Maximum shift of a host atom and outward shift of the neighbours for point defects in crystals that contain platinum

Covered here: 12 point defects in crystals that contain platinum, each with its maximum shift of a host atom and outward shift of the neighbours as calculated by PET-MAD-S 1.6 in UPET.

```json
[
  {"crystal": "Ni3Pt3Sb2", "crystal structure": "P-4m2", "defect": "Pt vacancy (next to 6 Ni, 2 Pt and 4 Sb), cell of 31 atoms", "max. shift of a host atom (Å)": 0.35, "mean outward shift of neighbours (Å)": -0.06},
  {"crystal": "PtIrSi2", "crystal structure": "Cm", "defect": "Ir vacancy (site 3 of 3), cell of 31 atoms", "max. shift of a host atom (Å)": 0.18, "mean outward shift of neighbours (Å)": -0.06},
  {"crystal": "HfPtSi", "crystal structure": "Pnma", "defect": "Hf vacancy, cell of 23 atoms", "max. shift of a host atom (Å)": 0.12, "mean outward shift of neighbours (Å)": -0.03},
  {"crystal": "CaScPt4", "crystal structure": "F-43m", "defect": "Sc-on-Ca antisite, cell of 24 atoms", "max. shift of a host atom (Å)": 0.34, "mean outward shift of neighbours (Å)": -0.02},
  {"crystal": "ZnPt3", "crystal structure": "Cu3Au type", "defect": "Zn-on-Pt antisite, cell of 32 atoms", "max. shift of a host atom (Å)": 0.05, "mean outward shift of neighbours (Å)": -0.02},
  {"crystal": "Au3Pt5", "crystal structure": "I4/mmm", "defect": "Pt-on-Au antisite (next to 4 Au and 8 Pt), cell of 32 atoms", "max. shift of a host atom (Å)": 0.03, "mean outward shift of neighbours (Å)": -0.02},
  {"crystal": "PtSi", "crystal structure": "Pnma", "defect": "Si-on-Pt antisite, cell of 32 atoms", "max. shift of a host atom (Å)": 0.34, "mean outward shift of neighbours (Å)": 0.00},
  {"crystal": "BaPtAs", "crystal structure": "P2_13", "defect": "Pt vacancy, cell of 23 atoms", "max. shift of a host atom (Å)": 0.18, "mean outward shift of neighbours (Å)": 0.01},
  {"crystal": "CuPt", "crystal structure": "R-3m", "defect": "Pt-on-Cu antisite, cell of 32 atoms", "max. shift of a host atom (Å)": 0.05, "mean outward shift of neighbours (Å)": 0.03},
  {"crystal": "ThPt2Si2", "crystal structure": "Immm", "defect": "Si-on-Pt antisite, −1.2% biaxial strain in the (100) plane, cell of 25 atoms", "max. shift of a host atom (Å)": 0.08, "mean outward shift of neighbours (Å)": 0.06},
  {"crystal": "SrPtSb", "crystal structure": "P-6m2", "defect": "Sb-on-Pt antisite, +0.75% biaxial strain in the (0001) plane, cell of 24 atoms", "max. shift of a host atom (Å)": 0.60, "mean outward shift of neighbours (Å)": 0.09},
  {"crystal": "KYPt2P2", "crystal structure": "Pmm2", "defect": "P vacancy (site 1 of 2), cell of 23 atoms", "max. shift of a host atom (Å)": 0.65, "mean outward shift of neighbours (Å)": 0.43}
]
```

In this set, knowing the maximum shift of a host atom of a crystal says little about its outward shift of the neighbours.